We calculated the maximum gap near the Fermi level, maximum atomic spin moment and change in volume per atom of 8 point defects in crystals that contain zirconium with r2SCAN, using the unnamed code. The results are listed below.

```
crystal     crystal structure                      defect  max. gap near the Fermi level (eV)  max. spin moment of an atom (μB)  change in volume (%)
BaSrZrTiO6             P4_2/m   V-doped, cell of 40 atoms                               1.146                              0.75                  −1.8
ZrO2                   Pca2_1                      25% Ca                               3.244                              0.64                   6.3
ZrHfTi2O8                  Cm  Al-doped, cell of 36 atoms                               2.873                              0.25                  −0.9
Zr3HfO8                  Pmm2  Ta-doped, cell of 24 atoms                               3.964                              0.37                  −0.3
ZrSe2                  P2_1/c                      25% Nb                               0.204                              0.65                  −1.3
ZrHfSi2O8               I-4m2   B-doped, cell of 48 atoms                               4.801                              0.16                  −1.2
Ba2ZrO4                I4/mmm   V-doped, cell of 35 atoms                               1.349                              0.84                  −2.2
ZrTiO4                   C2/m  Nb-doped, cell of 36 atoms                               3.662                              0.24                   1.3
```

The maximum gap near the Fermi level is largest for B-doped ZrHfSi2O8, at 4.801 eV, and smallest for ZrSe2 with 25% Nb, at 0.204 eV. There is a tendency for the maximum atomic spin moment to be smaller when the maximum gap near the Fermi level is larger. V-doped Ba2ZrO4 and ZrSe2 with 25% Nb go against this tendency. V-doped Ba2ZrO4 has the larger maximum gap near the Fermi level (1.349 eV against 0.204 eV), yet its maximum atomic spin moment is larger: 0.84 μB against 0.65 μB.